# Computed distance to the site's neighbours, substitution energy and change in volume per atom for point defects in crystals that contain oxygen

The table below lists the distance to the site's neighbours, substitution energy and change in volume per atom of 9 point defects in crystals that contain oxygen, calculated with PET-OMAD-S in UPET.

| crystal | crystal structure | defect | mean distance to neighbours (Å) | substitution energy (eV) | change in volume (%) |
|---|---|---|---|---|---|
| Mg3Zn2O5 | I4/mmm | In-doped, cell of 50 atoms | 2.173 | 4.2 | 2.13 |
| Ba2CuHgO4 | P4/mmm | Cs-doped, cell of 32 atoms | 3.008 | 3.2 | 0.35 |
| ZnO | rock salt | Ga-doped, cell of 32 atoms | 2.039 | −0.1 | 0.60 |
| ZnGeO3 | R3c | Ga-doped, cell of 40 atoms | 1.942 | −0.3 | 0.52 |
| RuBiO3 | R3c | Sn-doped, cell of 30 atoms | 2.295 | −0.3 | −1.21 |
| ScGaCu2O4 | P-3m1 | Si-doped, cell of 32 atoms | 1.851 | −0.7 | −1.52 |
| HgReO3 | cubic perovskite | Ga-doped, cell of 40 atoms | 1.997 | −0.7 | −0.32 |
| WO3 | P4/nmm | Ta-doped, −1% biaxial strain in the (001) plane, cell of 32 atoms | 1.915 | −0.8 | 0.27 |
| Ga2O3 | R-3c | Si-doped, cell of 40 atoms | 1.834 | −1.2 | −1.08 |

Across the table, the substitution energy is usually higher where the distance to the site's neighbours is larger. The tendency does not hold for Sn-doped RuBiO3 and Ga-doped ZnO: Sn-doped RuBiO3 has the larger distance to the site's neighbours of the two, 2.295 Å against 2.039 Å, but its substitution energy, −0.3 eV, is lower than that of Ga-doped ZnO, −0.1 eV.

For the neutral defects listed, energies refer to exchange of atoms with the pure elements.